**Crystals that contain nitrogen compared by elastic constant C13, Young's modulus and elastic constant C33**

We calculate the elastic constant C13, Young's modulus and elastic constant C33 of 11 crystals that contain nitrogen with MACE-MPA-0 in MACE and collect the values in the table below.

```
crystal             C13 (GPa)  Young's modulus (GPa)  C33 (GPa)
Ti3C2N (P-3m1)         156.99                    485      510.1
NbMo2N3 (P-3m1)        223.35                    473      817.4
TaNb5N6 (P-62m)        248.18                    462      798.4
TaNb4N5 (P-6m2)        247.18                    459      799.0
ZrHf2C2N (P3m1)        150.04                    456      492.0
TiNbN2 (P-3m1)         207.29                    411      611.4
Si3N4 (P6_3/m)         118.77                    324      501.9
Sc3In2N5 (I4/mmm)      111.71                    275      261.7
TiNb2CN2 (I4/mmm)      147.07                    258      456.2
Al2Ga3InN6 (P-4m2)     128.04                    225      231.7
SrLi4N2 (I4_1/amd)      22.67                     65      105.2
```

A higher elastic constant C33 tends to go with a higher Young's modulus. TaNb4N5 and Ti3C2N go against this tendency: TaNb4N5 has the higher elastic constant C33 (799.0 GPa against 510.1 GPa), yet its Young's modulus is lower (459 GPa against 485 GPa). Of all entries, Ti3C2N reaches the highest Young's modulus (485 GPa), while SrLi4N2 stays at the lowest (65 GPa).